Using SIESTA with WC, we calculated the density and mean nearest-neighbour distance of 12 crystals that contain scandium. Here are the numbers. The mean atomic mass in the table comes straight from the formula, not from the calculations.

```
crystal,density (g/cm³),mean nearest-neighbour distance (Å),mean atomic mass (u)
ScAl3O6 (Cm),3.575,1.819,22.19
ScAlN2 (P-4m2),3.354,1.973,24.99
Sc2AlN3 (C2/m),4.225,2.129,26.49
Sc4AlN5 (Immm),4.288,2.175,27.68
Sc3GaN4 (Pmm2),4.241,2.067,32.58
Sc3Zn2GaO8 (R-3m),4.774,2.024,33.10
YScO3 (P2_1/m),4.887,2.092,36.37
ScAgO3 (cubic perovskite),5.315,2.151,40.16
ScZn3C2 (P6/mmm),6.070,2.311,44.19
La2ScAlO6 (C2/m),6.191,2.025,44.58
LaLu2ScO6 (P3m1),8.033,2.215,62.98
ScHfSi (P6_3/mmc),7.681,2.757,83.84
```

Looking at the mean nearest-neighbour distance, ScHfSi comes out on top with 2.757 Å, and ScAl3O6 comes last with 1.819 Å. There is a tendency for a larger mean nearest-neighbour distance to come with a higher density, with some exceptions. The trend does not hold for Sc4AlN5 and La2ScAlO6. The mean nearest-neighbour distance is 2.175 Å for Sc4AlN5 and 2.025 Å for La2ScAlO6, while the density is 4.288 g/cm³ for Sc4AlN5, which is lower than the 6.191 g/cm³ of La2ScAlO6.